Point defects in crystals that contain platinum and their change in volume per atom and distance to the site's neighbours

The calculations used PBE in VASP 6.6.1 and cover 9 point defects in crystals that contain platinum. For each, the table gives the change in volume per atom and distance to the site's neighbours.

| crystal | crystal structure | defect | change in volume (%) | mean distance to neighbours (Å) |
|---|---|---|---|---|
| ZrPtSi | Pnma | 25% Ti | −2.24 | 3.0241 |
| LaPt5 | P6/mmm | 10% Cu | −1.43 | 2.6579 |
| NaLiPt4 | F-43m | Mg-doped, cell of 24 atoms | −0.46 | 3.1329 |
| K2PtC2 | P-3m1 | 25% Au, +2% biaxial strain in the (0001) plane | 0.15 | 1.9859 |
| PdPtSi | half-Heusler | As-doped, cell of 24 atoms | 1.39 | 2.5456 |
| PdPt3 | Cu3Au type | 25% Cd | 1.55 | 2.8326 |
| Ti6Al16Pt7 | Fm-3m | Cd-doped, cell of 29 atoms | 1.78 | 2.8521 |
| BaPtP | P2_13 | Se-doped, cell of 24 atoms | 1.89 | 2.6654 |
| Zr4Pt3RuSi4 | Pm | Bi-doped, cell of 24 atoms | 3.74 | 2.8638 |

Bi-doped Zr4Pt3RuSi4 shows the largest change in volume per atom, 3.74 %. At the other end, ZrPtSi with 25% Ti has the smallest change in volume per atom, −2.24 %. For these crystals, knowing the change in volume per atom says little about the distance to the site's neighbours.